This table gives band gap and density for 9 crystals of space group R3m that contain sulfur. The values are not measured. They were calculated with rev-vdW-DF2, using CP2K 2026.2.

| crystal | band gap (eV) | density (g/cm³) |
|---|---|---|
| Mg2Zn3SeS4 | 1.44 | 3.410 |
| GeS | 0.53 | 4.119 |
| Zn3Cd2SeS4 | 0.94 | 4.539 |
| SnSeS | 0.38 | 4.870 |
| MoSnSe2S2 | 0.00 | 5.514 |
| NbMoSe2S2 | 0.00 | 5.690 |
| ZnHgS2 | 0.23 | 5.924 |
| TaS2 | 0.00 | 7.002 |
| ReSeS | 0.00 | 8.788 |

ReSeS has the highest density, 8.788 g/cm³. Mg2Zn3SeS4 has the lowest, 3.410 g/cm³. When the crystals are compared by band gap, those with a larger band gap mostly have a lower density. The tendency does not hold for ZnHgS2 and MoSnSe2S2. For ZnHgS2, the band gap is 0.23 eV and the density is 5.924 g/cm³. For MoSnSe2S2, they are 0.00 eV and 5.514 g/cm³. So ZnHgS2 has the larger band gap but the higher density.

This type of calculation does not establish that all of these crystals can be made, and some of them have never existed outside calculations.